Computed minimum direct gap, volume per atom and formation energy for crystals that contain lead

We calculated the minimum direct gap, volume per atom and formation energy of 9 crystals that contain lead. The calculations used r2SCAN and were run in the unnamed plane-wave code.

| crystal | structure | minimum direct gap (eV) | volume per atom (Å³) | formation energy (eV/atom) |
|---|---|---|---|---|
| ZnHgPbTe3 | Imm2 | 1.1 | 36.6 | -0.29 |
| SnPb6Te7 | R-3m | 0.9 | 34.5 | -0.47 |
| HgPbSeS | Pmm2 | 1.2 | 32.5 | -0.31 |
| PbSbS2Br | C2/m | 1.6 | 29.1 | -0.63 |
| SnPb3Se4 | C2/m | 0.3 | 28.9 | -0.61 |
| SiSnPb2P4 | I-4 | 0.6 | 25.0 | 0.02 |
| Ba4Zr5PbO15 | Cmmm | 3.9 | 14.8 | -3.41 |
| Li2PbSb2O7 | I4/mmm | 1.9 | 11.9 | -1.67 |
| CaTi2PbO6 | P4/mmm | 2.5 | 11.8 | -2.95 |

The formation energy is highest for SiSnPb2P4 (0.02 eV/atom) and lowest for Ba4Zr5PbO15 (-3.41 eV/atom). In general, a higher formation energy goes with a smaller minimum direct gap. An exception to the trend: ZnHgPbTe3 has a higher formation energy than SnPb3Se4 (-0.29 eV/atom against -0.61 eV/atom), but a larger minimum direct gap (1.1 eV against 0.3 eV). The 3 crystals that contain oxygen have a mean formation energy of -2.68 eV/atom. The others have a mean of -0.38 eV/atom.